### Table of maximum zone-centre phonon frequency without LO shift and minimum optical phonon frequency: crystals that contain aluminium

The table gives maximum zone-centre phonon frequency without LO shift and minimum optical phonon frequency for 13 crystals that contain aluminium, calculated with r2SCAN+D4 in the unnamed code.

```
crystal,structure,"max. phonon at Γ, no LO shift (cm⁻¹)",min. optical phonon at Γ (cm⁻¹)
Al2AsP,P3m1,449.6,66
AlGa3As2P2,Cm,438.6,70
AlBiO3,R-3,745.6,111
MgAlGaSe4,I-4,369.6,84
Al4CN2O,I-42m,844.4,318
AlInSbAs,P3m1,348.8,46
Al3BP4,P-43m,578.3,167
Al4AsP3,Amm2,435.5,92
AlGaCu2S4,I-4,444.3,83
Al3BAs4,P-43m,526.7,113
AlAgO2,R-3m,720.2,95
InAlN2,P3m1,730.6,151
Al3InAs4,P-43m,371.8,75
```

Broadly, maximum zone-centre phonon frequency without LO shift rises with minimum optical phonon frequency. An exception is MgAlGaSe4. Its minimum optical phonon frequency, 84 cm⁻¹, is higher than that of Al2AsP, 66 cm⁻¹, but its maximum zone-centre phonon frequency without LO shift, 369.6 cm⁻¹, is lower than the 449.6 cm⁻¹ of Al2AsP.